The table below lists mean nearest-neighbour distance and work function for 16 films that contain silicon. All values were calculated with PBE in CP2K.

```
crystal,crystal structure,film,mean nearest-neighbour distance (Å),work function (eV)
Co2NiSi6(110),Immm,9.2 Å,2.31,5.201
CoPtSi4(101),P4/mmm,9.6 Å,2.35,4.970
NiSi(100),Pmmn,9.0 Å,2.31,4.805
CoNi4Si5(001),–,"11 Å, Co at the surface",2.32,4.713
WSiGe(001),–,"12 Å, Ge at the surface",2.61,4.675
Ni2SiGe(001),–,"12 Å, Ge at the surface",2.31,4.533
WSi2(0001),P6_422,8.9 Å,2.50,4.483
Ta3Si5Ge(001),–,"13 Å, Si at the surface",2.57,4.448
TiPdSi2(100),Pmn2_1,9.8 Å,2.51,4.427
SiGe2Pb(11-20),R3m,8.3 Å,2.52,4.311
NbSi2(0001),P6_422,11.0 Å,2.59,4.242
TiNbSi2(100),Immm,5.4 Å,2.58,4.149
HfTiSi3Ge(100),–,"9 Å, Ge at the surface",2.58,4.094
Hf2Ti2Si6GeSn(100),–,"9 Å, Sn at the surface",2.57,4.086
ZrTiSi2(100),–,"7 Å, Ti at the surface",2.51,3.732
TiW2Si2Ge(001),–,"12 Å, Ti at the surface",2.62,3.047
```

Mean nearest-neighbour distance and work function mostly move in opposite directions. Where the mean nearest-neighbour distance is larger, the work function is usually smaller. Compare WSiGe(001) with ZrTiSi2(100). WSiGe(001) has the larger mean nearest-neighbour distance of the two, 2.61 Å against 2.51 Å. Its work function is still larger, 4.675 eV against 3.732 eV. With 2.61 Å and 2.62 Å, WSiGe(001) and TiW2Si2Ge(001) are close in mean nearest-neighbour distance. In work function they are not, at 4.675 eV against 3.047 eV.